Calculated distance to the site's neighbours, change in volume per atom and substitution energy of point defects in crystals that contain platinum

This table gives the distance to the site's neighbours, change in volume per atom and substitution energy of 7 point defects in crystals that contain platinum, as obtained from MACE-MPA-0 calculations carried out in MACE 0.3.16.

```
crystal,crystal structure,defect,mean distance to neighbours (Å),change in volume (%),substitution energy (eV)
HgPt5P,P4/mmm,"Au-doped, cell of 28 atoms",2.9177,0.66,0.16
Pt,fcc,"Au-doped, cell of 27 atoms",2.8241,0.41,0.30
HfPtSi,Pnma,"Al-doped, cell of 24 atoms",2.6985,0.82,0.44
MnFeNi5Pt,Immm,"Cu-doped, cell of 32 atoms",2.5285,-1.16,0.69
Al4CuPt,I422,"Cd-doped, cell of 24 atoms",3.0437,1.20,0.70
BaPtSb,P-6m2,"Cu-doped, cell of 24 atoms",2.6239,-0.38,0.77
TiPt,Pmma,"Ag-doped, cell of 32 atoms",2.8405,0.50,2.10
```

Of all entries, Cd-doped Al4CuPt shows the largest change in volume per atom, at 1.20 %, while Cu-doped MnFeNi5Pt shows the smallest change in volume per atom, at -1.16 %. In most cases, a larger distance to the site's neighbours goes together with a larger change in volume per atom. Ag-doped TiPt is an exception to this trend: its distance to the site's neighbours is larger than that of Al-doped HfPtSi (2.8405 Å against 2.6985 Å), yet its change in volume per atom is smaller (0.50 % against 0.82 %).

Defect energies are for neutral defects, with atoms exchanged with the pure elements.